The following table gives calculated values of the work function and mean nearest-neighbour distance for 7 films that contain oxygen. All calculations were carried out with r2SCAN+D3(BJ)-ATM in the unnamed code.

| crystal | crystal structure | film | work function (eV) | mean nearest-neighbour distance (Å) |
|---|---|---|---|---|
| Na2LiRh3O6(010) | C2/m | 4.7 Å | 3.6 | 2.061 |
| LaTiO3(100) | Pnma | 8.4 Å | 2.7 | 2.030 |
| Ti4O5(100) | I4/m | 9.9 Å | 2.3 | 1.985 |
| VO2(110) | P4_2/mnm | 12.8 Å | 5.7 | 1.827 |
| TiIrO4(100) | Cmmm | 9.5 Å | 6.0 | 1.917 |
| Ba6NO3F2(010) | C2/m | 11.7 Å | 2.4 | 2.602 |
| IrO2(110) | Pa-3 | 8.6 Å | 5.3 | 1.944 |

Crystals with a larger mean nearest-neighbour distance tended to have a smaller work function. This did not hold for Na2LiRh3O6(010) and Ti4O5(100). The mean nearest-neighbour distance of Na2LiRh3O6(010) was larger (2.061 Å against 1.985 Å), while its work function was larger (3.6 eV against 2.3 eV).